# Crystals that contain carbon: formation energies

This entry lists 10 crystals that contain carbon together with their formation energies, which I obtained from PBE calculations in VASP. The mean atomic mass is determined by the formula and is not a computed result.

```
crystal            mean atomic mass (u)  formation energy (eV/atom)
MnB3C (P2_1/c)                    19.88                       0.077
V2Ni3C6 (Cmmm)                    31.82                       0.722
Si2GeC (P6_3mc)                   35.20                       0.362
ZrSi4Ge2C3 (P3m1)                 38.49                       0.048
NbSi3Ge2C2 (Cm)                   43.31                       0.073
GeSnC2 (P2_1/m)                   53.84                       0.669
Cu3TeC (Pmmm)                     66.05                       0.517
Ta6CN5 (Amm2)                     97.31                      −1.058
WC (NiAs type)                    97.93                       0.002
GePb2C (Cm)                      124.76                       0.935
```

- The mean atomic mass and the formation energy appear unrelated here.
- The formation energy ranges from −1.058 eV/atom for Ta6CN5 to 0.935 eV/atom for GePb2C.
- Ta6CN5 and WC have nearly the same mean atomic mass (97.31 u and 97.93 u), but clearly different values of formation energy: −1.058 eV/atom and 0.002 eV/atom.